## Calculated Debye temperature, Young's modulus, bulk modulus and volume per atom for crystals that contain titanium

For 12 crystals that contain titanium, Debye temperature, Young's modulus, bulk modulus and volume per atom were calculated with PBEsol, using Quantum ESPRESSO. The table gives the results.

```
crystal,elastic Debye temperature (K),Young's modulus (GPa),bulk modulus (GPa),volume per atom (Å³)
TiZnN2 (I-42d),501,156.00,172.1,11.8
Mg2TiSiO6 (R3),800,255.66,184.2,9.5
TiIrSb (half-Heusler),315,178.08,172.8,19.0
TiWN (P3m1),514,365.36,275.3,11.9
Ti2FeRe (P4/mmm),438,264.98,223.5,13.7
Zr3TiN4 (Pm-3m),723,416.97,272.4,11.3
TiTaMo2 (Heusler),282,136.10,215.3,15.8
ScTi (Pmma),386,99.31,78.8,19.8
ScTiN2 (P4/mmm),948,462.09,254.3,10.1
ScTi7 (P-6m2),433,133.92,108.3,17.4
Ti2AlCu (P4/mmm),475,166.23,131.2,14.6
TiSi2C3 (P6_3mc),736,222.64,199.2,11.2
```

Sorting by Young's modulus brings out a trend. A higher Young's modulus generally means a higher bulk modulus. Against the trend, TiIrSb has a higher Young's modulus than TiTaMo2, 178.08 GPa against 136.10 GPa, and a bulk modulus that is lower, 172.8 GPa against 215.3 GPa. Also against the tendency: ScTiN2 has a higher Young's modulus than TiWN (462.09 GPa and 365.36 GPa), while its bulk modulus is lower (254.3 GPa and 275.3 GPa). Mean Young's modulus: 350.11 GPa for the 4 crystals that contain nitrogen, 182.12 GPa for the others. The Young's modulus ranges from 99.31 GPa for ScTi to 462.09 GPa for ScTiN2. With Young's modulus values of 136.10 GPa and 133.92 GPa, TiTaMo2 and ScTi7 are almost alike. In bulk modulus they are not: 215.3 GPa against 108.3 GPa.